For 15 crystals of four elements, the Debye temperature, bulk modulus and estimated Vickers hardness listed in the table are results of calculations carried out with UPET 0.3.1 at the PET-OMat-S level. Mean atomic masses are included for reference and follow from the formulas rather than from any calculation.

| crystal | elastic Debye temperature (K) | bulk modulus (GPa) | estimated Vickers hardness (GPa) | mean atomic mass (u) |
|---|---|---|---|---|
| Si5GeSnC5 (Cm) | 732 | 156 | 17 | 32.7 |
| AlGa2In3N6 (Cm) | 495 | 142 | 12 | 49.6 |
| Al4GaBN6 (P3m1) | 681 | 200 | 11 | 22.7 |
| AlGaIn6N8 (P3m1) | 430 | 132 | 10 | 56.1 |
| Al7As2P3N2 (Imm2) | 521 | 94 | 8 | 32.8 |
| Al2InAsN2 (I-4m2) | 429 | 110 | 8 | 45.3 |
| AlGa2AsP2 (P3m1) | 404 | 72 | 7 | 50.5 |
| Ga4SbAs2P (Pmm2) | 311 | 57 | 6 | 72.7 |
| AlInAsP (Pmm2) | 327 | 63 | 5 | 61.9 |
| AlGa4Sb3As2 (R3m) | 270 | 49 | 5 | 82.1 |
| Si4Ge5Sn2C (P3m1) | 303 | 64 | 4 | 60.4 |
| AlIn4As4P (Imm2) | 265 | 53 | 4 | 81.7 |
| AlInSbAs (P3m1) | 251 | 49 | 4 | 84.6 |
| Ga4In4Sb5As3 (Pmm2) | 225 | 44 | 4 | 98.2 |
| Ga3InAs2N2 (P3m1) | 252 | 73 | 3 | 62.7 |

On the whole, the mean atomic mass and the Debye temperature move in opposite directions: where the mean atomic mass is higher, the Debye temperature is usually lower. A counterexample is provided by AlGa4Sb3As2, whose mean atomic mass is higher than that of Ga3InAs2N2 (82.1 u against 62.7 u) while its Debye temperature is higher (270 K against 252 K). Ga4In4Sb5As3 has the lowest Debye temperature in the table, 225 K, whereas that of Si5GeSnC5, 732 K, is the highest. A mean Debye temperature of 326 K is found for the 10 crystals that contain arsenic, whereas the others reach an average of 528 K. A similar mean atomic mass does not guarantee a similar Debye temperature: Si5GeSnC5 and Al7As2P3N2, with 32.7 u and 32.8 u, have Debye temperatures of 732 K and 521 K.